Here you will find 6 films that contain aluminium, each with its net spin moment per atom, surface energy and work function. None of these values are measured. They come from PBEsol calculations run in Quantum ESPRESSO.

| crystal | crystal structure | film | net moment per atom (μB) | surface energy (J/m²) | work function (eV) |
|---|---|---|---|---|---|
| V2AlFe3(110) | P4/mmm | 8.0 Å | 0.000 | 2.715 | 4.830 |
| AlCo(11-20) | R-3m | 8.0 Å | 0.363 | 2.071 | 4.177 |
| MnAl2Co(110) | P4/mmm | 7.9 Å | 0.700 | 2.312 | 4.800 |
| AlCoNiRu(110) | F-43m | 4.1 Å | 0.700 | 2.244 | 4.722 |
| AlCo2Pt(110) | Pmmm | 6.4 Å | 0.792 | 1.804 | 4.993 |
| MnAl2Fe(110) | P4/mmm | 8.1 Å | 0.922 | 2.223 | 4.684 |

AlCo2Pt(110) has the largest work function in the table, at 4.993 eV. The smallest work function belongs to AlCo(11-20), at 4.177 eV. In this table the surface energy and the work function show no clear relation.